For 12 crystals with the Heusler structure, the lattice parameters a were calculated with vdW-DF-cx using SIESTA, and the results are collected below. Unlike the calculated columns, the mean atomic mass comes from the formula.

| crystal | a (Å) | mean atomic mass (u) |
|---|---|---|
| NaLi2Sb | 6.8669 | 39.7 |
| LiAl2Rh | 6.0387 | 41.0 |
| TiFe2Sn | 5.9930 | 69.6 |
| TiCo2Sn | 6.0255 | 71.1 |
| LiIn2Rh | 6.4888 | 84.9 |
| Ni2AgSn | 6.1476 | 86.0 |
| LiAuPd2 | 6.2237 | 104.2 |
| LuInCu2 | 6.4675 | 104.2 |
| MgIr2Si | 6.0027 | 109.2 |
| MgIr2Ge | 6.1242 | 120.3 |
| AgAuPd2 | 6.3405 | 129.4 |
| InAuPd2 | 6.4379 | 131.2 |

- NaLi2Sb has the largest lattice parameter a (6.8669 Å) and TiFe2Sn the smallest lattice parameter a (5.9930 Å).
- The table shows no clear relation between mean atomic mass and lattice parameter a.
- Averaged over the 3 crystals that contain tin, the lattice parameter a is 6.0554 Å, against 6.3323 Å for the rest.